Computed density, Poisson's ratio and lattice parameter a of crystals of space group P6_3/mmc that contain selenium

This entry collects density, Poisson's ratio and lattice parameter a of 7 crystals of space group P6_3/mmc that contain selenium, each obtained with LDA in SIESTA.

```
crystal	density (g/cm³)	Poisson's ratio	a (Å)
WSe2	9.6	0.20	3.27
MoSe2	7.2	0.22	3.27
HfSe2	7.9	0.33	3.61
NaAuSe	7.7	0.37	4.42
RuSe2	7.5	0.37	3.38
CdSe	6.0	0.39	4.57
ScInSe3	5.2	0.41	4.28
```

- Crystals with a higher Poisson's ratio mostly have a lower density, though not without exception.
- NaAuSe and MoSe2 go against this tendency: NaAuSe has the higher Poisson's ratio (0.37 against 0.22), yet its density is higher (7.7 g/cm³ against 7.2 g/cm³).
- Among these crystals, the highest density belongs to WSe2 and the lowest density to ScInSe3.

Volumes from LDA are usually a little smaller than measured ones, which makes the densities slightly too high.